Distance to the site's neighbours, substitution energy and maximum atomic spin moment of cadmium-doped crystals, calculated

This memo covers 6 cadmium-doped crystals. For each, distance to the site's neighbours, substitution energy and maximum atomic spin moment were calculated with PBEsol, using Quantum ESPRESSO.

| crystal | crystal structure | defect | mean distance to neighbours (Å) | substitution energy (eV) | max. spin moment of an atom (μB) |
|---|---|---|---|---|---|
| TlPF6 | R-3m | Cd-doped, −1% biaxial strain in the (0001) plane, cell of 32 atoms | 3.030 | 2.2 | 0.499 |
| YAlIn2N4 | Pm | Cd-doped, cell of 32 atoms | 2.274 | 5.0 | 0.142 |
| YGa3N4 | P-43m | Cd-doped, cell of 32 atoms | 2.168 | 4.7 | 0.131 |
| NaTlO2 | R-3m | Cd-doped, cell of 28 atoms | 2.298 | 0.7 | 0.119 |
| AlCuO2 | R-3m | Cd-doped, cell of 28 atoms | 2.210 | 6.4 | 0.112 |
| AlB2N3 | I-4m2 | Cd-doped, cell of 30 atoms | 2.044 | 6.3 | 0.092 |

The trend is negative. Crystals whose distance to the site's neighbours is larger usually show a lower substitution energy. The trend fails for Cd-doped TlPF6 and Cd-doped NaTlO2. Of the two, Cd-doped TlPF6 has the larger distance to the site's neighbours, at 3.030 Å against 2.298 Å. Yet its substitution energy of 2.2 eV is higher than the 0.7 eV of Cd-doped NaTlO2. A similar distance to the site's neighbours does not mean a similar substitution energy. Cd-doped YAlIn2N4 and Cd-doped NaTlO2 show 2.274 Å and 2.298 Å, but 5.0 eV and 0.7 eV.

The defect energies assume neutral defects. Atoms added or removed come from or go to the pure elements.